The table below holds calculated values of minimum direct gap and electron affinity for 9 films that contain gallium. All of them come from HSE03 runs in VASP. All structures were relaxed with PBEsol before these calculations.

| crystal | crystal structure | film | minimum direct gap (eV) | electron affinity (eV) |
|---|---|---|---|---|
| AlGa3Sb4(010) | Cm | 10.8 Å | 1.0 | 3.986 |
| Al2GaSb2As(100) | Imm2 | 4.2 Å | 2.1 | 3.539 |
| GaInSe2(100) | Pmn2_1 | 4.0 Å | 1.6 | 4.298 |
| GaInSb2(11-20) | P3m1 | 4.5 Å | 1.7 | 3.630 |
| GaIn2As3(100) | I-4m2 | 6.3 Å | 1.3 | 4.493 |
| GaAs(110) | zinc blende | 8.0 Å | 1.8 | 3.824 |
| AlGaInBiSb4(100) | I-4 | 12.8 Å | 0.9 | 4.320 |
| Ga3As2P(100) | Imm2 | 7.9 Å | 1.8 | 3.836 |
| Al4GaP5(11-20) | R3m | 5.8 Å | 0.9 | 5.060 |

A larger electron affinity tends to go with a smaller minimum direct gap. Ga3As2P(100) breaks the pattern relative to GaInSb2(11-20). Its electron affinity is larger (3.836 eV against 3.630 eV), and still its minimum direct gap is larger (1.8 eV against 1.7 eV).

Averaged over the 4 crystals that contain arsenic, the minimum direct gap is 1.8 eV. The remaining crystals average 1.2 eV. GaInSe2(100) and AlGaInBiSb4(100) match closely in electron affinity, 4.298 eV against 4.320 eV, but not in minimum direct gap, 1.6 eV against 0.9 eV.